## Crystals that contain sulfur: band gap and density

Listed below are 12 crystals that contain sulfur. For each, the band gap and density were calculated with r2SCAN, using VASP.

```
crystal             band gap (eV)  density (g/cm³)
Hg4Sn2TeS5 (P3m1)           0.000             7.95
SrC2S2N2 (C2/c)             4.230             2.52
Zr7HfS4 (Cm)                0.000             6.45
Be3HgSeS3 (P3m1)            0.582             4.76
Ca2MgS3 (P-3m1)             2.970             2.62
Ga2Cu2Te3S (C2)             0.767             5.68
MgHg7Se2S6 (P3m1)           0.000             6.96
AlCdS2Cl (P2/m)             1.783             3.46
Sr2SO (Pmma)                1.768             4.20
Zr3HfSi4S4 (I4mm)           0.000             5.65
Cd4Te3S (Pmm2)              0.931             5.52
NaCaYCu2S4 (P-42m)          1.610             3.18
```

The highest density in the table belongs to Hg4Sn2TeS5, at 7.95 g/cm³. The lowest belongs to SrC2S2N2, at 2.52 g/cm³. Crystals with a larger band gap mostly have a lower density. This is a tendency, and exceptions occur. Ga2Cu2Te3S and Be3HgSeS3 form an exception. The band gap of Ga2Cu2Te3S is 0.767 eV, against 0.582 eV for Be3HgSeS3. The density of Ga2Cu2Te3S is 5.68 g/cm³, which is higher than the 4.76 g/cm³ of Be3HgSeS3.